**The Poisson's ratio, Debye temperature, shear modulus and volume per atom of crystals of 5 elements**

The table below lists the Poisson's ratio, Debye temperature, shear modulus and volume per atom of 10 crystals of 5 elements. All values were calculated with r2SCAN using VASP.

| crystal | structure | Poisson's ratio | elastic Debye temperature (K) | shear modulus (GPa) | volume per atom (Å³) |
|---|---|---|---|---|---|
| AlCdAgHgTe4 | I-4 | 0.3396 | 168 | 16 | 32.99 |
| In4CuAgAs2Te4 | C222 | 0.3180 | 199 | 20 | 30.86 |
| Al2GaInSb2As2 | Pm | 0.2644 | 284 | 32 | 27.47 |
| GaAgHg2Se3S | Cm | 0.3643 | 173 | 16 | 26.28 |
| Cu2HgSiTe3S | Cm | 0.3057 | 222 | 24 | 25.70 |
| Al2Ga2Sb2AsP | Pm | 0.2480 | 335 | 40 | 25.27 |
| GaAgHg2SeS3 | Cm | 0.3714 | 185 | 16 | 24.57 |
| AlGaIn2As2P2 | Fmm2 | 0.2676 | 334 | 39 | 24.16 |
| BaSrAgSbO6 | I-4 | 0.3325 | 365 | 45 | 14.04 |
| ZrSiGeSnO8 | I-4m2 | 0.3050 | 618 | 94 | 11.27 |

In general, a higher Poisson's ratio is accompanied by a lower shear modulus, although the relation is not strict. The tendency does not hold for BaSrAgSbO6 and Al2GaInSb2As2. Here BaSrAgSbO6 has the higher Poisson's ratio (0.3325, against 0.2644 for Al2GaInSb2As2), but its shear modulus, 45 GPa, is higher than the 32 GPa found for Al2GaInSb2As2. Of the crystals listed, 5 contain silver. Their mean Poisson's ratio is 0.3452, against 0.2781 for the others. Of all entries, the Poisson's ratio of GaAgHg2SeS3 is the highest, with 0.3714. The Poisson's ratio of Al2Ga2Sb2AsP is the lowest, with 0.2480. Although Cu2HgSiTe3S and ZrSiGeSnO8 hardly differ in the Poisson's ratio, at 0.3057 and 0.3050, a clear difference is seen in the shear modulus, at 24 GPa and 94 GPa.